Calculated with r2SCAN+D3(BJ) in GPAW 26.7.0, the longitudinal speed of sound, mean nearest-neighbour distance and estimated Vickers hardness of 13 crystals that contain gallium are collected in the table below.

\begin{tabular}{lrrr}
\hline
crystal & longitudinal speed of sound (km/s) & mean nearest-neighbour distance (Å) & estimated Vickers hardness (GPa) \\
\hline
AlGaInP3 (P3m1) & 6.148 & 2.3870 & 6.9 \\
GaIn3Sb4 (Amm2) & 3.740 & 2.7313 & 3.6 \\
AlGaSbP (Pmm2) & 5.465 & 2.4583 & 6.4 \\
GaIn3Sb2P2 (Amm2) & 4.287 & 2.5586 & 4.4 \\
AlGa2Sb3 (I-4m2) & 4.477 & 2.6434 & 5.2 \\
GaAlP2 (P-4m2) & 7.130 & 2.3610 & 8.1 \\
AlGaSbAs (Pmm2) & 4.977 & 2.5168 & 5.9 \\
GaIn3P4 (Amm2) & 5.225 & 2.4541 & 5.8 \\
AlGaInSb3 (P3m1) & 4.147 & 2.6878 & 4.3 \\
AlGaInAs3 (P3m1) & 4.947 & 2.4869 & 5.7 \\
AlGa2P3 (I-4m2) & 6.859 & 2.3609 & 8.3 \\
GaAs (wurtzite) & 5.123 & 2.4449 & 7.1 \\
GaP (wurtzite) & 6.380 & 2.3601 & 8.4 \\
\hline
\end{tabular}

Crystals with a larger mean nearest-neighbour distance mostly have a lower longitudinal speed of sound, though not in every case. Compare AlGaSbP with GaAs. The mean nearest-neighbour distance of AlGaSbP is larger (2.4583 Å against 2.4449 Å), yet its longitudinal speed of sound (5.465 km/s) is higher than that of GaAs (5.123 km/s). Longitudinal speed of sound decreases at every step of the series AlGaInP3 6.148 km/s, AlGaInAs3 4.947 km/s, AlGaInSb3 4.147 km/s, where a single element moves down its group.